# Computed estimated Vickers hardness and elastic constant C12 for a set of crystals of space group I-4m2

We begin with a table of 20 crystals of space group I-4m2 and their estimated Vickers hardness and elastic constant C12. The values come from calculations with PET-OMAD-S, carried out in UPET 0.3.1.

```
crystal     estimated Vickers hardness (GPa)  C12 (GPa)
AlIn6Sb7                                3.25         20
AlGa2Sb3                                4.12         19
Ga3As2P                                 5.81         26
AlIn2As2N                               5.47         36
Ga3AsN2                                 7.81        104
GaIn4Sb5                                3.00         17
Al2InAs2P                               4.77         33
Al3PN2                                 10.29         83
Al3As2N                                 7.01         49
Al2GaP3                                 6.54         34
Al2InN3                                12.56         66
Si7Sn3                                  4.44         41
Al2GaAsN2                               8.14        103
AlIn2AsN2                               4.26         95
Al2GaAs3                                5.52         26
Al2GaN3                                16.48         57
In5Sb3As2                               3.27         22
AlIn2Sb2As                              3.66         21
Si2Ge2SnC                               4.71         77
GaIn4As5                                3.85         24
```

- There is a tendency in the table for the elastic constant C12 to be higher where the estimated Vickers hardness is higher.
- An exception is Al2GaP3. Its estimated Vickers hardness (6.54 GPa) is higher than that of AlIn2AsN2 (4.26 GPa), while its elastic constant C12 (34 GPa) is lower than that of AlIn2AsN2 (95 GPa).
- The estimated Vickers hardness is almost the same for Al2InAs2P and Si2Ge2SnC, at 4.77 GPa and 4.71 GPa. Their elastic constants C12, 33 GPa and 77 GPa, differ clearly.
- The elastic constant C12 of Ga3AsN2, 104 GPa, is the highest in the table, while that of GaIn4Sb5, 17 GPa, is the lowest.
- If we take the 8 crystals that contain nitrogen, their mean elastic constant C12 is 74 GPa. For the remaining crystals it is 30 GPa.